### Computed transverse speed of sound, bulk modulus and formation energy of crystals of three elements

We calculated the transverse speed of sound, bulk modulus and formation energy of 9 crystals of three elements with SevenNet-l3i5 in SevenNet. The table gives the values.

```
crystal    structure  transverse speed of sound (km/s)  bulk modulus (GPa)  formation energy (eV/atom)
InAlN2          P3m1                               3.6              147.70                       -0.58
ZnSiO3           R3c                               4.8              229.55                       -1.99
Y3Sb2As         Immm                               2.3               64.87                       -1.26
Ga2Pd3Sn2         Cm                               1.4               85.34                       -0.47
Ta2Nb3N5        C2/m                               2.7              276.60                       -0.93
Al4CuRu         I422                               2.3              105.87                       -0.41
Nb3Ga2W3         R32                               2.3              199.73                       -0.14
Hf3Mo2N5        Immm                               2.4              243.74                       -1.17
TiNbN2          Pmm2                               4.7              239.07                       -1.27
```

Crystals with a higher transverse speed of sound mostly had a lower formation energy. Against this tendency, InAlN2 had a higher transverse speed of sound than Y3Sb2As (3.6 km/s against 2.3 km/s) but a formation energy that was higher (-0.58 eV/atom against -1.26 eV/atom). In this set, the transverse speed of sound was highest for ZnSiO3, with 4.8 km/s, and lowest for Ga2Pd3Sn2, with 1.4 km/s.